### Computed band gaps of crystals of space group P-4m2

I calculated the band gaps of 9 crystals of space group P-4m2 with MS2 in VASP 6.6.1. The results are in the table. The geometries come from a prior relaxation with r2SCAN. The mean atomic mass in the table is not a calculated result. It follows from the formula.

| crystal | mean atomic mass (u) | band gap (eV) |
|---|---|---|
| TaIr2Mo5 | 130.6 | 0.0 |
| Zr2HF | 50.6 | 0.0 |
| Ga2BiSb | 117.5 | 0.0 |
| AlGaIn2Sb4 | 101.7 | 0.3 |
| Zn4Te3Se | 90.4 | 1.4 |
| LaNbO4 | 49.3 | 1.7 |
| YNbO4 | 41.0 | 1.9 |
| ScNbO4 | 33.6 | 2.1 |
| Ca4Te3Se | 77.8 | 3.0 |

There is a tendency for the mean atomic mass to be lower in crystals whose band gap is larger. An exception is AlGaIn2Sb4: its band gap is larger than that of Zr2HF (0.3 eV against 0.0 eV), yet its mean atomic mass is higher (101.7 u against 50.6 u). Of the crystals, 3 contain niobium. Their mean band gap is 1.9 eV, that of the others 0.8 eV.